For 11 films that contain antimony, the minimum direct gap and electron affinity were calculated with r2SCAN+D4, using VASP, and are collected in the following table. The crystal structures had been relaxed with PBEsol before these calculations were made.

```
crystal	crystal structure	film	minimum direct gap (eV)	electron affinity (eV)
KCdSb(100)	P4/nmm	11.9 Å	0.5	3.0
BiSb3Te4Se2(010)	Cm	4.2 Å	1.5	3.5
GaIn2SbAs2(11-20)	P3m1	4.3 Å	1.8	3.6
SrZn2Sb2(10-11)	P-3m1	6.9 Å	0.8	3.7
InAlSb2(11-20)	P3m1	4.5 Å	1.7	3.7
In2SbAs(110)	–	9 Å, Sb at the surface	1.0	3.7
GaInSb2(100)	Pmn2_1	8.9 Å	1.5	3.8
B10Sb2P3N5(11-20)	–	7 Å, Sb at the surface	1.1	3.9
AlGa4Sb5(11-20)	R3m	8.7 Å	1.3	4.0
GaIn2Sb3(100)	I-4m2	9.0 Å	0.7	4.0
In4SbPN2(100)	–	8 Å, Sb at the surface	1.3	4.0
```

In this table, the minimum direct gap does not follow the electron affinity in any clear way.